What this table holds is the minimum direct gap and effective electron mass of 11 crystals of four elements. None of it is measured: every value comes from PBE+U calculations run in the unnamed plane-wave code. Some of these crystals exist only on paper, and calculations of this kind don't show whether all of them can be made.

| crystal | structure | minimum direct gap (eV) | electron mass (mₑ) |
|---|---|---|---|
| Sr2ZrSnO6 | P4/mmm | 2.776 | 0.32 |
| GaInCu2O4 | P-3m1 | 1.476 | 0.34 |
| Ba2TiSnO6 | Pmm2 | 2.261 | 0.34 |
| Mg2ZrTiO6 | I4/m | 2.518 | 0.35 |
| AlInCu2O4 | P-3m1 | 1.849 | 0.37 |
| ScGaCu2O4 | P-3m1 | 2.070 | 0.41 |
| ScAlCu2O4 | P-3m1 | 2.858 | 0.50 |
| SrCaHf2O6 | Cmmm | 3.718 | 0.53 |
| SrCaTi2O6 | Cmmm | 2.589 | 0.75 |
| Zr2SiGeO8 | Cmm2 | 2.485 | 0.83 |
| La2TiPbO6 | R-3 | 2.365 | 2.52 |

Of all the crystals here, the effective electron mass is largest for La2TiPbO6 (2.52 mₑ) and smallest for Sr2ZrSnO6 (0.32 mₑ). If you try to line up the minimum direct gaps against the effective electron masses, no clear pattern comes out for these crystals.